**Calculated net spin moment per atom and work function of films that contain tin**

For this exercise we took 8 films that contain tin and calculated their net spin moment per atom and work function with r2SCAN, using the unnamed plane-wave code. The results are in the table. We did not relax the structures in this step. They had already been relaxed with PBEsol.

| crystal | crystal structure | film | net moment per atom (μB) | work function (eV) |
|---|---|---|---|---|
| ScVSn2(100) | Pmn2_1 | 4.2 Å | 0.764 | 4.4 |
| FeSn(10-10) | P6/mmm | 12.0 Å | 1.159 | 4.3 |
| MnNi2Sn(110) | Heusler | 6.3 Å | 1.193 | 4.6 |
| Mn3Ni3Sn2(0001) | – | 8 Å, Ni at the surface | 1.411 | 4.7 |
| Fe6SiSn(0001) | – | 8 Å, Si at the surface | 1.952 | 4.6 |
| Fe3Sn(0001) | – | 8 Å, Sn at the surface | 1.955 | 4.6 |
| Fe6GeSn(0001) | – | 8 Å, Ge at the surface | 1.971 | 4.6 |
| GaFe6Sn(0001) | – | 8 Å, Ga at the surface | 1.972 | 4.7 |

The net spin moment per atom was largest for GaFe6Sn(0001) at 1.972 μB and smallest for ScVSn2(100) at 0.764 μB. When we sorted the crystals by work function, the net spin moment per atom mostly rose along with it: where the work function was larger, the net spin moment per atom was usually larger too. The trend did not hold for every pair. Mn3Ni3Sn2(0001) had the larger work function (4.7 eV against 4.6 eV), yet its net spin moment per atom (1.411 μB) was smaller than that of Fe6GeSn(0001) (1.971 μB). We split the table into two groups. The 5 crystals that contain iron had a mean net spin moment per atom of 1.802 μB, and the rest had a mean of 1.123 μB.